**Computed mean nearest-neighbour distance and density for crystals that contain phosphorus**

In UPET 0.3.1, with PET-OMAD-S, the mean nearest-neighbour distance and density were calculated for 18 crystals that contain phosphorus, and the table reports the results. The mean atomic mass is not a calculated result but follows from the formula.

| crystal | mean atomic mass (u) | mean nearest-neighbour distance (Å) | density (g/cm³) |
|---|---|---|---|
| Ca3Hg3AsP2 (P-6) | 95.43 | 2.847 | 7.14 |
| HfRhSiP (P4/nmm) | 85.11 | 2.540 | 9.26 |
| Ga3AsP2 (P4mm) | 57.67 | 2.460 | 5.42 |
| AlGa2In2As3P2 (Cm) | 68.28 | 2.436 | 4.78 |
| NbWAsP3 (Cm) | 74.10 | 2.433 | 7.91 |
| Ga3Sb2P5 (R3m) | 60.76 | 2.419 | 4.71 |
| Al5SbAsP3 (Pm) | 42.45 | 2.405 | 3.14 |
| Al2Ga4AsP5 (Pmm2) | 46.89 | 2.369 | 3.77 |
| MgSiP2 (I-42d) | 28.58 | 2.322 | 2.29 |
| WP2 (Pa-3) | 81.93 | 2.314 | 8.07 |
| BePbP2 (R3m) | 69.54 | 2.303 | 5.60 |
| NiSi3P4 (I-42m) | 33.36 | 2.189 | 3.21 |
| Ga4AsPN2 (Pm) | 51.60 | 2.071 | 5.46 |
| AuB3P3 (Pm) | 46.05 | 1.846 | 4.71 |
| VBi2PO8 (I-4) | 52.32 | 1.769 | 7.14 |
| Ga3PO7 (R3m) | 32.01 | 1.721 | 4.77 |
| B8PN7 (P3m1) | 13.47 | 1.598 | 3.39 |
| VPO5 (C2/m) | 23.13 | 1.551 | 3.19 |

The largest mean nearest-neighbour distance in the table belongs to Ca3Hg3AsP2 (2.847 Å), the smallest to VPO5 (1.551 Å). Crystals with a larger mean nearest-neighbour distance mostly have a higher mean atomic mass as well.

Compare MgSiP2 and VBi2PO8. Although the mean nearest-neighbour distance of MgSiP2 is larger (2.322 Å against 1.769 Å), its mean atomic mass (28.58 u) is lower than the 52.32 u of VBi2PO8. Likewise, Ga3AsP2 has a larger mean nearest-neighbour distance than WP2 (2.460 Å and 2.314 Å, respectively), but the mean atomic mass of Ga3AsP2 is lower, at 57.67 u against 81.93 u. Nearly equal in mean nearest-neighbour distance, at 2.322 Å and 2.314 Å, MgSiP2 and WP2 still differ clearly in mean atomic mass, at 28.58 u and 81.93 u.